## Point defects in crystals that contain tantalum: distance to the site's neighbours, density of states near the Fermi level and change in volume per atom

The table below lists distance to the site's neighbours, density of states near the Fermi level and change in volume per atom for 9 point defects in crystals that contain tantalum, all calculated with r2SCAN in VASP 6.6.1.

| crystal | crystal structure | defect | mean distance to neighbours (Å) | DOS within 0.4 eV of the Fermi level (states/eV per atom) | change in volume (%) |
|---|---|---|---|---|---|
| Ta2Mo3C5 | P-6m2 | 20% O | 2.265 | 0.43 | 0.507 |
| TaSiC2 | P6_3mc | In-doped, cell of 32 atoms | 2.183 | 0.29 | 2.786 |
| TaNb2Al12Mo | Pmmm | 8.33% Ge | 2.832 | 0.37 | −0.037 |
| TaAl3 | Cmmm | Nb-doped, cell of 36 atoms | 2.844 | 0.45 | 0.054 |
| TiTa3C4 | C2/m | 25% S | 2.514 | 0.39 | 11.582 |
| Ta3NbN4 | Pm | 16.7% Zr | 2.182 | 0.26 | 2.117 |
| Ta3Al5 | P4/mmm | 20% Si | 2.819 | 0.46 | −1.514 |
| Ti2Ta2NbC5 | R3m | 5% P | 2.402 | 0.30 | 2.361 |
| TaN | WC type | Se-doped, cell of 36 atoms | 2.395 | 0.08 | 3.509 |

- The distance to the site's neighbours ranges from 2.182 Å for Ta3NbN4 with 16.7% Zr to 2.844 Å for Nb-doped TaAl3.
- Crystals with a higher density of states near the Fermi level tend to have a larger distance to the site's neighbours as well.
- Compared with TaNb2Al12Mo with 8.33% Ge, Ta2Mo3C5 with 20% O has a higher density of states near the Fermi level, 0.43 states/eV per atom against 0.37 states/eV per atom. Even so, its distance to the site's neighbours of 2.265 Å is smaller than that of TaNb2Al12Mo with 8.33% Ge, 2.832 Å.
- A further exception is In-doped TaSiC2: its density of states near the Fermi level of 0.29 states/eV per atom is higher than the 0.08 states/eV per atom of Se-doped TaN, yet its distance to the site's neighbours of 2.183 Å is smaller than that of Se-doped TaN (2.395 Å).